Let's look at 8 crystals of three elements. We use VASP with PBE+D3(BJ) to calculate their maximum zone-centre phonon frequency without LO shift, minimum optical phonon frequency, formation energy and volume per atom, and the table sums them up.

| crystal | max. phonon at Γ, no LO shift (cm⁻¹) | min. optical phonon at Γ (cm⁻¹) | formation energy (eV/atom) | volume per atom (Å³) |
|---|---|---|---|---|
| ZrMo2O8 (P-3m1) | 986.1 | 34.1 | -2.40 | 16.11 |
| GaSBr (Pmmn) | 335.2 | 13.3 | -0.79 | 22.87 |
| AlBiO3 (P4mm) | 674.1 | 38.1 | -2.18 | 11.81 |
| K3HI2 (P4/mmm) | 651.2 | -83.6 | -1.12 | 41.61 |
| ZnHgSe2 (P3m1) | 207.9 | 24.7 | -0.37 | 25.96 |
| ZnSnTe2 (R3m) | 197.5 | 30.5 | -0.20 | 32.00 |
| CdSnS2 (Cm) | 275.7 | 34.8 | -0.53 | 22.03 |
| ScAlO3 (P3m1) | 790.0 | 133.3 | -3.19 | 11.15 |

Volume per atom and minimum optical phonon frequency tend to pull in opposite directions here: a larger volume per atom usually comes with a lower minimum optical phonon frequency. ZnSnTe2 breaks this: its volume per atom is 32.00 Å³ against 22.87 Å³ for GaSBr, so it has the larger volume per atom, yet its minimum optical phonon frequency of 30.5 cm⁻¹ is higher than the 13.3 cm⁻¹ of GaSBr. The volume per atom runs from 11.15 Å³ for ScAlO3 up to 41.61 Å³ for K3HI2.

When a phonon frequency in the table shows up negative, read it as imaginary. An imaginary frequency means the crystal does not stay stable in this form.